## Crystals that contain lithium and their calculated minimum direct gaps

For 11 crystals that contain lithium the table gives minimum direct gaps. The numbers were calculated with PBE0@PBE, run in GPAW 26.7.0. The crystal structures were relaxed beforehand with LDA, a different method from the one used here. Unlike the other columns, the mean atomic mass is fixed by the formula rather than calculated.

```
crystal     structure  mean atomic mass (u)  minimum direct gap (eV)
Li2Bi2Se3S       Imm2                    88                      1.4
SrLiSb           Pnma                    72                      1.7
LiAgS            Cmcm                    49                      3.5
Li2TaNbN4        C2/m                    43                      2.8
LiBeAs         P4/nmm                    30                      2.6
LiNbO3           R-3c                    30                      5.3
LiNbO3            R3c                    30                      6.2
LiNbO3           C2/m                    30                      6.2
LiYS2O8          Amm2                    24                      8.2
Li8SnO6        P6_3cm                    18                      5.0
Li8GeO6        P6_3cm                    15                      6.5
```

Looking at minimum direct gap, the range runs from 1.4 eV for Li2Bi2Se3S up to 8.2 eV for LiYS2O8. As the minimum direct gap goes up, the mean atomic mass mostly goes down. LiNbO3 (R3c) breaks this: its minimum direct gap is larger than that of Li8SnO6, 6.2 eV against 5.0 eV, yet its mean atomic mass is higher, 30 u against 18 u. LiAgS and LiBeAs break the trend too: LiAgS has the larger minimum direct gap, 3.5 eV against 2.6 eV, yet its mean atomic mass is higher, 49 u against 30 u. Averaged over the 6 crystals that contain oxygen, the minimum direct gap is 6.2 eV, against 2.4 eV for the rest.